Crystals of three elements: bulk modulus, formation energy, mean nearest-neighbour distance and maximum zone-centre phonon frequency without LO shift

Below are the bulk modulus, formation energy, mean nearest-neighbour distance and maximum zone-centre phonon frequency without LO shift of 6 crystals of three elements. We calculated them with PBEsol, using GPAW.

| crystal | bulk modulus (GPa) | formation energy (eV/atom) | mean nearest-neighbour distance (Å) | max. phonon at Γ, no LO shift (cm⁻¹) |
|---|---|---|---|---|
| YNiBi (half-Heusler) | 91.4 | −0.75 | 2.765 | 187 |
| NaLiSe (P4/nmm) | 29.8 | −1.12 | 2.730 | 370 |
| Ru2SiGe (P4/mmm) | 256.4 | −0.49 | 2.548 | 405 |
| TiAlNi2 (Heusler) | 182.5 | −0.64 | 2.525 | 329 |
| ZnRu2Si (P4/mmm) | 232.2 | −0.37 | 2.519 | 333 |
| SiGe3C2 (P6_3/mmc) | 109.3 | 0.82 | 2.228 | 394 |

Of all the crystals here, SiGe3C2 has the highest formation energy: 0.82 eV/atom. At the other end sits NaLiSe, with −1.12 eV/atom. On the whole, a crystal with a higher formation energy has a smaller mean nearest-neighbour distance. This is a tendency, not a law.

YNiBi and NaLiSe break the pattern. With −0.75 eV/atom against −1.12 eV/atom, YNiBi has the higher formation energy. Its mean nearest-neighbour distance of 2.765 Å is larger than the 2.730 Å of NaLiSe. 3 crystals in the table contain silicon. Their mean formation energy is −0.01 eV/atom. The rest average −0.84 eV/atom.